The table lists the electron affinity, ionisation energy and band gap of 7 films with (10-10) faces that contain fluorine. We calculate all values with PBE in Quantum ESPRESSO 7.5.

| crystal | crystal structure | film | electron affinity (eV) | ionisation energy (eV) | band gap (eV) |
|---|---|---|---|---|---|
| LuF3(10-10) | P-3m1 | 13.4 Å | 1.958 | 8.97 | 7.010 |
| Li4Cl3F(10-10) | – | 14 Å, F at the surface | 1.311 | 7.06 | 5.748 |
| Na2LiF3(10-10) | P-3m1 | 5.5 Å | 1.792 | 7.49 | 5.697 |
| Rb2SnF6(10-10) | P-3m1 | 10.7 Å | 2.089 | 7.43 | 5.339 |
| Ca2PbF6(10-10) | P-3m1 | 13.9 Å | 1.942 | 6.73 | 4.792 |
| K2TiF6(10-10) | P-3m1 | 5.0 Å | 2.451 | 7.18 | 4.729 |
| K2PtF6(10-10) | P-3m1 | 5.1 Å | 3.144 | 5.56 | 2.416 |

LuF3(10-10) has the largest band gap in the table (7.010 eV), and K2PtF6(10-10) has the smallest band gap (2.416 eV). Crystals with a larger band gap tend to have a smaller electron affinity. Compared with Na2LiF3(10-10), LuF3(10-10) goes against the trend. It has a larger band gap, 7.010 eV instead of 5.697 eV, and still its electron affinity of 1.958 eV is larger than the 1.792 eV of Na2LiF3(10-10).